The minimum direct gap and effective hole mass of crystals of three elements

Using VASP and revTPSS, we obtained the minimum direct gap and effective hole mass of 10 crystals of three elements, listed in the table that follows. The crystal structures had been relaxed with PBE before these calculations. Unlike the calculated values, the mean atomic mass comes from the formula rather than from the calculations.

```
crystal  structure  minimum direct gap (eV)  mean atomic mass (u)  hole mass (mₑ)
Al5AsP4        I-4                     1.97                  33.4            0.34
AlGa3P4        R3m                     1.76                  45.0            0.28
Al3As2P       P3m1                     2.22                  43.6            0.32
GaBP2          R3m                     1.25                  35.6            0.26
HfSi3O8       Cmmm                     3.43                  32.6            1.63
Lu3NbO7       Cmcm                     2.93                  66.3            2.13
Ga3AlN4         Pm                     2.09                  36.5            0.51
VGaC2       P6_3mc                     0.75                  36.2            0.52
NbGaC2      P6_3mc                     0.97                  46.7            0.75
TiSiC2      P6_3mc                     1.00                  25.0            0.67
```

Comparing the minimum direct gap with the effective hole mass, no clear trend emerges across these crystals. The 4 crystals that contain phosphorus have a mean effective hole mass of 0.30 mₑ, compared with 1.03 mₑ for the rest. Lu3NbO7 has the largest effective hole mass in the table, at 2.13 mₑ, and GaBP2 has the smallest effective hole mass, at 0.26 mₑ.